**Table of band gaps for crystals that contain selenium**

For 8 crystals that contain selenium, the band gaps were calculated with r2SCAN+D3(BJ)-ATM using the unnamed plane-wave code. The results are given in the table below. All crystal structures had been relaxed with PBEsol before these calculations. The values of mean atomic mass were taken from the formulas and were not part of the computed results.

| crystal | structure | band gap (eV) | mean atomic mass (u) |
|---|---|---|---|
| Cd4Se3S | Cm | 1.22 | 90 |
| Hg6Te3SeS2 | P31m | 0.00 | 144 |
| Hg4Se3S | Cm | 0.00 | 134 |
| Bi2Se | P-3m1 | 0.00 | 166 |
| TaNbSe8 | P422 | 0.00 | 91 |
| NaLiGa2Se4 | C222_1 | 2.46 | 61 |
| ZnHgSeS | R3m | 0.27 | 94 |
| V2AlGaSe8 | C2 | 0.37 | 69 |

Although the mean atomic mass of Cd4Se3S (90 u) was close to that of TaNbSe8 (91 u), the band gap differed markedly, at 1.22 eV against 0.00 eV. A tendency was seen for the band gap to be smaller in crystals with a higher mean atomic mass. For Cd4Se3S and V2AlGaSe8, the relation was reversed: Cd4Se3S had the higher mean atomic mass (90 u, compared with 69 u), yet its band gap (1.22 eV) was larger than that of V2AlGaSe8 (0.37 eV).